# Formation energy and volume per atom in a set of crystals of space group Pmmm

The table below lists the formation energy and volume per atom of 11 crystals of space group Pmmm, as calculated with PET-OMat-S in UPET. The mean atomic mass follows from the formula and is therefore not a calculated result.

```
crystal,formation energy (eV/atom),volume per atom (Å³),mean atomic mass (u)
Cu3Pd,-0.084,12.8,74
YIn3N4,-0.257,13.5,61
HfTi3Si2Ge2,-0.465,16.3,65
MnZnPd2,-0.405,14.8,83
RhIr,-0.015,14.3,148
Ti4Al7Co,-0.412,15.4,37
InCuAgPt,-0.171,16.5,120
Zr3NbSi4,-0.495,17.6,60
Fe3Ni8Pt,-0.108,11.5,69
Zr2SiGe,-0.583,18.8,71
MnFeCo2,0.039,10.6,57
```

The largest volume per atom is found for Zr2SiGe and the smallest for MnFeCo2. The formation energy and the volume per atom tend to move in opposite directions: where the formation energy is higher, the volume per atom is usually smaller. Not every pair follows this pattern. For RhIr the formation energy is -0.015 eV/atom and for Fe3Ni8Pt it is -0.108 eV/atom, so RhIr has the higher formation energy, yet the volume per atom of RhIr, 14.3 Å³, is larger than the 11.5 Å³ of Fe3Ni8Pt. Separating the 3 crystals that contain silicon from the others gives mean volumes per atom of 17.6 Å³ and 13.7 Å³, respectively.